### Results for films with (100) faces: work function, maximum atomic spin moment and surface energy

Listed below are the work function, maximum atomic spin moment and surface energy of 8 films with (100) faces. All values were calculated at the PBE level, with GPAW used throughout.

```
crystal       crystal structure    film  work function (eV)  max. spin moment of an atom (μB)  surface energy (J/m²)
Ni3Cu(100)               I4/mmm   3.5 Å               4.902                               0.7                   1.98
FeCoNi(100)                I4mm   3.7 Å               4.321                               2.9                   2.35
Ni5Ag2(100)                C2/m   5.1 Å               4.569                               0.7                   1.44
FeNi(100)                P4/nmm   7.5 Å               4.212                               2.8                   2.39
TaMnSi4(100)               C2/m  11.7 Å               4.606                               1.2                   1.49
CoCu(100)                  C2/m  16.5 Å               4.839                               1.7                   1.53
VO2(100)                 rutile   9.2 Å               5.821                               1.3                   0.47
FeCo(100)                  C2/m  16.9 Å               4.041                               2.9                   2.53
```

- The extremes of the surface energy are given by FeCo(100) with 2.53 J/m² at the upper end and by VO2(100) with 0.47 J/m² at the lower end.
- The surface energy and the work function are found to change in opposite directions in most cases.
- A departure from this tendency is seen for Ni3Cu(100) and Ni5Ag2(100). Although the surface energy of Ni3Cu(100) (1.98 J/m²) is higher than that of Ni5Ag2(100) (1.44 J/m²), its work function is larger, at 4.902 eV against 4.569 eV.
- For the 3 entries that contain iron, the surface energy averages 2.42 J/m². The remaining entries average 1.38 J/m².